# Films with (110) faces that contain cobalt: surface energy and maximum atomic spin moment

The table below gives calculated values of the surface energy and maximum atomic spin moment for 14 films with (110) faces that contain cobalt. All calculations used PBE as implemented in VASP.

```
crystal         crystal structure    film  surface energy (J/m²)  max. spin moment of an atom (μB)
BeCo(110)               CsCl type   9.2 Å                    2.7                              0.86
ScTaCo2(110)               P4/mmm  10.9 Å                    1.7                              0.80
TiAlCo2(110)               P4/mmm   6.2 Å                    1.9                              0.00
Na2FeCoF6(110)               C2/m   8.9 Å                    0.5                              3.73
CoCu2(110)               fluorite   7.8 Å                    1.1                              1.82
AlCoNi(110)          half-Heusler   3.9 Å                    1.4                              1.34
CoPt(110)                  P4/mmm   7.6 Å                    2.2                              2.05
CoMoSi(110)          half-Heusler   7.8 Å                    1.8                              0.00
MnCo2Pd(110)                 P4mm   7.8 Å                    1.8                              3.99
Fe4Co(110)                   I4/m  13.5 Å                    2.5                              2.95
Fe2CoAg(110)                 Pmmm   4.3 Å                    1.5                              2.85
HfCo(110)               CsCl type  13.4 Å                    1.7                              0.90
AlFe2Co3(110)              P4/mmm   8.1 Å                    2.2                              2.86
TiTaCoRu(110)                P4mm   6.5 Å                    2.1                              1.09
```

Among the crystals listed, the highest surface energy is found for BeCo(110), at 2.7 J/m², while Na2FeCoF6(110) has the lowest, at 0.5 J/m². In the present data, maximum atomic spin moment and surface energy vary largely independently of each other.